Crystals that contain oxygen, calculated elastic constant C12, elastic constant C11 and elastic constant C13

Using LAMMPS 22 Jul 2025 with rigid-ion Morse, we computed the elastic constant C12, elastic constant C11 and elastic constant C13 of 10 crystals that contain oxygen. The table gives the values.

```
crystal	structure	C12 (GPa)	C11 (GPa)	C13 (GPa)
MgZn5O6	R3	135.52	205.33	117.71
MgSiO3	R32	177.56	339.96	110.50
Sc2ZnGeO6	P-6m2	277.60	178.42	108.05
MgZn4O5	R3m	118.07	216.35	100.37
Ba2CaSn3O9	P4/mmm	97.24	277.08	92.20
CuScO2	R-3m	69.24	226.49	82.55
Mn3Co2O5	R-3m	88.36	246.90	82.13
BaSr2Ti3O9	P-3m1	104.81	313.47	81.65
TiSiO4	R-3m	75.13	160.22	74.77
Sr4ZrO6	R-3c	59.64	102.51	43.66
```

There was a general trend in the table for the elastic constant C13 to be higher when the elastic constant C12 was higher. Comparing Sc2ZnGeO6 with MgZn5O6 gave an exception. Sc2ZnGeO6 had a higher elastic constant C12, 277.60 GPa against 135.52 GPa, and still an elastic constant C13 that was lower, 108.05 GPa against 117.71 GPa. The elastic constant C13 ranged from 43.66 GPa for Sr4ZrO6 to 117.71 GPa for MgZn5O6. Taking only the 3 crystals that contain magnesium gave a mean elastic constant C13 of 109.53 GPa. The other crystals averaged 80.72 GPa.